### Calculated densities of states near the Fermi level of crystals that contain carbon

Calculated densities of states near the Fermi level for 9 crystals that contain carbon are given in the table. The calculations used optB86b-vdW as implemented in VASP. Structural relaxation was carried out separately, with PBE, prior to these calculations. The mean atomic mass requires no calculation beyond the formula itself.

| crystal | DOS within 0.2 eV of the Fermi level (states/eV per atom) | mean atomic mass (u) |
|---|---|---|
| YRe2SiC (Cmcm) | 0.451 | 100.3 |
| Ta4C5 (I4/m) | 0.379 | 87.1 |
| TaVC2 (R-3m) | 0.422 | 64.0 |
| Nb2SiC (R-3m) | 0.682 | 56.5 |
| Si2SnC (Pmm2) | 0.260 | 46.7 |
| TiNbCN (R3m) | 0.357 | 41.7 |
| Si2GeC (P3m1) | 0.131 | 35.2 |
| Si2GeC (R3m) | 0.226 | 35.2 |
| Li6CO (P-6m2) | 0.110 | 8.7 |

At the upper end of the density of states near the Fermi level values is Nb2SiC with 0.682 states/eV per atom. At the lower end is Li6CO with 0.110 states/eV per atom. The density of states near the Fermi level and the mean atomic mass broadly rise together. Crystals with a higher density of states near the Fermi level mostly also have a higher mean atomic mass. This does not hold for Nb2SiC and Ta4C5. Although the density of states near the Fermi level of Nb2SiC is higher (0.682 states/eV per atom compared with 0.379 states/eV per atom), its mean atomic mass is lower (56.5 u compared with 87.1 u).